Here we have 10 crystals that contain indium, and for each of them the elastic constant C44, maximum zone-centre phonon frequency without LO shift and Young's modulus as calculated with MACE-MPA-0. The calculations were run in MACE.

| crystal | C44 (GPa) | max. phonon at Γ, no LO shift (cm⁻¹) | Young's modulus (GPa) |
|---|---|---|---|
| Y3Sc2In3O12 (R3) | 62.7 | 619 | 163.7 |
| YInO3 (R32) | 56.3 | 556 | 147.1 |
| Sc4GaIn (P-6m2) | 51.1 | 236 | 102.3 |
| Ga3In2P5 (R3m) | 31.3 | 355 | 91.0 |
| GaIn6P7 (R3m) | 25.9 | 336 | 76.7 |
| ScIn3 (Cu3Au type) | 29.2 | 178 | 66.0 |
| In2SbP (P-4m2) | 26.7 | 272 | 50.6 |
| GaIn3Sb4 (P-43m) | 27.3 | 187 | 49.8 |
| In3Au2 (P-3m1) | 6.7 | 121 | 19.9 |
| InAuSn (I4/mmm) | 1.4 | 138 | 17.3 |

On the whole, crystals with a higher maximum zone-centre phonon frequency without LO shift also have a higher Young's modulus, though the pattern is not without exceptions. The tendency does not always hold. For GaIn6P7 the maximum zone-centre phonon frequency without LO shift is 336 cm⁻¹, for Sc4GaIn it is 236 cm⁻¹. The Young's modulus of GaIn6P7 is 76.7 GPa, which is lower than the 102.3 GPa of Sc4GaIn. The highest maximum zone-centre phonon frequency without LO shift in the table belongs to Y3Sc2In3O12, at 619 cm⁻¹, and the lowest to In3Au2, at 121 cm⁻¹.